# Point defects in crystals that contain titanium: change in volume per atom and distance to the site's neighbours

Calculations with rVV10 in the unnamed code supply the change in volume per atom and distance to the site's neighbours of 10 point defects in crystals that contain titanium, which the following table sets side by side.

```
crystal	crystal structure	defect	change in volume (%)	mean distance to neighbours (Å)
TiMoSe2S2	P3m1	Cl-doped, cell of 24 atoms	-0.35	2.5422
TiSe2	R-3m	Nb-doped, cell of 36 atoms	0.04	2.6206
HfTiSe2S2	P3m1	P-doped, cell of 24 atoms	-1.50	2.5543
TiS2	CdI2 type	25% Br	5.52	2.6703
Zr3TiSe3S5	P3m1	6.67% Cl	0.64	2.7311
Zr3TiTe7Se	P3m1	P-doped, cell of 36 atoms	-0.94	2.5576
TiPBr	P3m1	C-doped, cell of 27 atoms	-2.10	1.9730
TiSe5	Cmcm	10% Te	2.50	2.7543
Ti3WTe8	P-6m2	As-doped, cell of 48 atoms	1.02	2.5849
ZrTiSe4	P2/m	12.5% Bi	2.92	3.0210
```

- Where the change in volume per atom is larger, the distance to the site's neighbours tends to be larger too.
- The trend does not hold for TiS2 with 25% Br and TiSe5 with 10% Te. The change in volume per atom of TiS2 with 25% Br (5.52 %) exceeds that of TiSe5 with 10% Te (2.50 %), while the distance to the site's neighbours of TiS2 with 25% Br (2.6703 Å) is smaller than the 2.7543 Å of TiSe5 with 10% Te.
- TiS2 with 25% Br has the largest change in volume per atom in the table, 5.52 %, while C-doped TiPBr has the smallest, -2.10 %.